Below are 15 point defects in crystals that contain lithium with their defect formation energy and maximum shift of a host atom, each calculated with SevenNet-0+D3(BJ) using SevenNet 0.13.0.

| crystal | crystal structure | defect | defect formation energy (eV) | max. shift of a host atom (Å) |
|---|---|---|---|---|
| LiTaO3 | R3c | Ta vacancy, cell of 39 atoms | 17.89 | 0.602 |
| LiNO3 | R-3c | N-on-Li antisite, cell of 40 atoms | 9.49 | 0.062 |
| LiHF2 | R-3m | F vacancy, −2% biaxial strain in the (0001) plane, cell of 31 atoms | 6.05 | 0.790 |
| Li2TaPO6 | R3 | O vacancy (next to 1 P), cell of 39 atoms | 5.45 | 0.653 |
| LiAlSe2 | R-3m | Al vacancy, cell of 27 atoms | 4.17 | 0.153 |
| Li2ZrF6 | P-31m | Cu interstitial, cell of 28 atoms | 3.67 | 0.300 |
| LiF | I4/mmm | H interstitial, +0.5% biaxial strain in the (001) plane, cell of 33 atoms | 2.84 | 0.141 |
| LiBO2 | I-42d | O interstitial, cell of 33 atoms | 2.58 | 0.688 |
| LiCl | Immm | Cl interstitial, +1.5% biaxial strain in the (110) plane, cell of 55 atoms | 2.16 | 0.639 |
| LiC | Immm | C interstitial, cell of 33 atoms | 1.64 | 0.994 |
| LiNbO3 | R-3 | Nb interstitial, cell of 41 atoms | 1.02 | 0.541 |
| LiTaNbAgO6 | C2 | Nb interstitial, cell of 31 atoms | 0.71 | 0.362 |
| Li3N | P6/mmm | Li vacancy (6-fold site), cell of 31 atoms | 0.51 | 0.457 |
| Li3Bi | P6_3/mmc | Bi vacancy, cell of 23 atoms | 0.37 | 0.408 |
| NaLiNb2O6 | R3 | H interstitial, cell of 41 atoms | -0.29 | 0.263 |

The maximum shift of a host atom ranges from 0.062 Å for the N-on-Li antisite in LiNO3 to 0.994 Å for the C interstitial in LiC. Defect formation energy and maximum shift of a host atom show no clear relation in this table.